Table of distance to the site's neighbours and change in volume per atom for point defects in crystals that contain fluorine

This table holds distance to the site's neighbours and change in volume per atom for 10 point defects in crystals that contain fluorine. The values come from PBEsol calculations run in Quantum ESPRESSO.

\begin{tabular}{lrrrr}
\hline
crystal & crystal structure & defect & mean distance to neighbours (Å) & change in volume (\%) \\
\hline
SrHF & I-4m2 & Se-doped, +0.75\% biaxial strain in the (001) plane, cell of 24 atoms & 2.7575 & 5.16 \\
PbF2 & fluorite & Cl-doped, cell of 24 atoms & 2.7374 & 4.65 \\
NaHF2 & I4/mcm & Mg-doped, cell of 32 atoms & 2.2047 & 3.79 \\
Rb2SiF6 & Fm-3m & Cl-doped, cell of 36 atoms & 2.2550 & 3.41 \\
BaLiF3 & cubic perovskite & Co-doped, cell of 40 atoms & 2.0953 & 1.45 \\
NiPtF4 & Cmmm & Fe-doped, cell of 24 atoms & 1.9935 & 1.24 \\
Sr2AsF & P4/mmm & Te-doped, −3\% biaxial strain in the (001) plane, cell of 32 atoms & 3.3169 & 1.01 \\
Sr2SbF & P4/mmm & 25\% O & 2.4026 & -0.50 \\
Cs2PtF6 & Fm-3m & Cu-doped, cell of 36 atoms & 1.8739 & -0.91 \\
PbBrF & P4/nmm & Cl-doped, cell of 24 atoms & 3.3687 & -0.92 \\
\hline
\end{tabular}

Se-doped SrHF tops the table in change in volume per atom with 5.16 %, while Cl-doped PbBrF comes last with -0.92 %. Knowing the change in volume per atom of a crystal in this table tells little about its distance to the site's neighbours.